Below are the mean nearest-neighbour distance and longitudinal speed of sound for 9 crystals that contain caesium, calculated with vdW-DF-cx as implemented in SIESTA.

```
crystal                     mean nearest-neighbour distance (Å)  longitudinal speed of sound (km/s)
CsCdSb (P4/nmm)                                            3.24                               2.530
Cs3BrCl2 (Immm)                                            3.48                               2.541
CsSnI3 (cubic perovskite)                                  3.37                               2.626
CsSnBr3 (cubic perovskite)                                 3.16                               2.937
Cs3RbCl4 (Im-3m)                                           3.46                               3.201
CsRb3Cl4 (Im-3m)                                           3.39                               3.443
CsSnCl3 (cubic perovskite)                                 3.02                               3.458
Cs2NaYF6 (Fm-3m)                                           2.40                               3.642
CsNbSe3 (cubic perovskite)                                 2.78                               4.571
```

There is a general tendency for the longitudinal speed of sound to be lower where the mean nearest-neighbour distance is larger, with some exceptions. This does not hold for Cs3RbCl4 and CsCdSb: the mean nearest-neighbour distance of Cs3RbCl4 is larger (3.46 Å compared with 3.24 Å), but its longitudinal speed of sound is higher, 3.201 km/s against 2.530 km/s. The mean nearest-neighbour distance spans from 2.40 Å for Cs2NaYF6 up to 3.48 Å for Cs3BrCl2. CsSnI3 and CsRb3Cl4 are close in mean nearest-neighbour distance (3.37 Å compared with 3.39 Å) while their longitudinal speed of sound values, 2.626 km/s and 3.443 km/s, are well apart. Along CsSnCl3 3.02 Å, CsSnBr3 3.16 Å, CsSnI3 3.37 Å, where a single element is replaced by the next one down its group, the mean nearest-neighbour distance grows steadily.